### Crystals that contain selenium: band gap and density

The band gap and density given here for 6 crystals that contain selenium are results of PBEsol calculations carried out with GPAW.

| crystal | band gap (eV) | density (g/cm³) |
|---|---|---|
| IrSbSe (P2_13) | 1.1 | 11.075 |
| Na5LiSe6 (Amm2) | 0.0 | 3.443 |
| Ge6Te2Se3S (C2/m) | 0.0 | 5.929 |
| RbHg2AsSe (I-4m2) | 0.0 | 6.328 |
| NiTeSe (P3m1) | 0.0 | 7.615 |
| ZrSnTeSeS2 (Cc) | 0.0 | 5.193 |

IrSbSe has the highest density of the table, 11.075 g/cm³, and Na5LiSe6 the lowest, 3.443 g/cm³. Where the band gap is larger, the density is usually higher too.